### Computed Young's moduli of crystals of space group Cm

Using r2SCAN+D3(BJ) in the unnamed code, we computed the Young's moduli of 11 crystals of space group Cm. The table summarizes these results. The mean atomic mass column requires no calculation. The formula alone determines it.

```
crystal    Young's modulus (GPa)  mean atomic mass (u)
Sc2AlInN4                 354.70                  36.0
ScAlGa4N6                 235.67                  36.2
Ga4SeS3                    53.98                  56.8
WMoO4                     161.75                  57.3
Ga2SeS                     51.52                  62.6
Ga4TeSe2S                  46.62                  74.6
Ga4Te2SeS                  41.39                  80.6
As3PTe6                    49.20                 102.1
Hf3Se5S                    59.82                 106.9
Bi4TeSe5                   43.34                 135.8
Bi2TeSe2                   41.14                 140.7
```

A higher Young's modulus usually goes with a lower mean atomic mass in this set. Hf3Se5S and Ga4TeSe2S run against this trend. Hf3Se5S has the higher Young's modulus (59.82 GPa against 46.62 GPa). Yet its mean atomic mass is higher (106.9 u against 74.6 u). With Young's moduli of 41.39 GPa and 41.14 GPa, Ga4Te2SeS and Bi2TeSe2 are almost equal in Young's modulus. Their mean atomic masses, 80.6 u and 140.7 u, are well apart. Sc2AlInN4 has the highest Young's modulus in the table, at 354.70 GPa. Bi2TeSe2 has the lowest, at 41.14 GPa.

The results say nothing about whether all of these crystals can be made. Several may exist only on paper.